# Computed formation energy, minimum optical phonon frequency and volume per atom of crystals of space group P-6m2

Here 8 crystals of space group P-6m2 appear with their formation energy, minimum optical phonon frequency and volume per atom, each computed with PET-MAD-S 1.6+D3(BJ) using UPET.

```
crystal  formation energy (eV/atom)  min. optical phonon at Γ (cm⁻¹)  volume per atom (Å³)
Al2PN                         −0.02                           −318.6                16.530
Ga4Se3S                       −0.72                             13.8                23.564
MgZnNF                        −1.48                            151.5                11.720
GaBN2                          0.01                           −222.5                12.773
MoSeS                         −0.90                             13.7                19.141
MgZnAsF                       −1.42                           −117.9                18.339
MgZnPF                        −1.50                             56.9                16.901
WSeS                          −0.81                             10.5                19.258
```

A higher formation energy tends to go with a lower minimum optical phonon frequency. Compare Ga4Se3S with MgZnAsF: Ga4Se3S has the higher formation energy (−0.72 eV/atom versus −1.42 eV/atom) but the higher minimum optical phonon frequency (13.8 cm⁻¹ versus −117.9 cm⁻¹).

MgZnNF 151.5 cm⁻¹, MgZnPF 56.9 cm⁻¹, MgZnAsF −117.9 cm⁻¹: each step moves one element down its group, and each step lowers the minimum optical phonon frequency. Of all entries, MgZnNF reaches the highest minimum optical phonon frequency (151.5 cm⁻¹), while Al2PN stays at the lowest (−318.6 cm⁻¹).

Some frequencies in the table carry a minus sign. The sign stands for an imaginary frequency, and an imaginary frequency means that this form of the structure is not stable.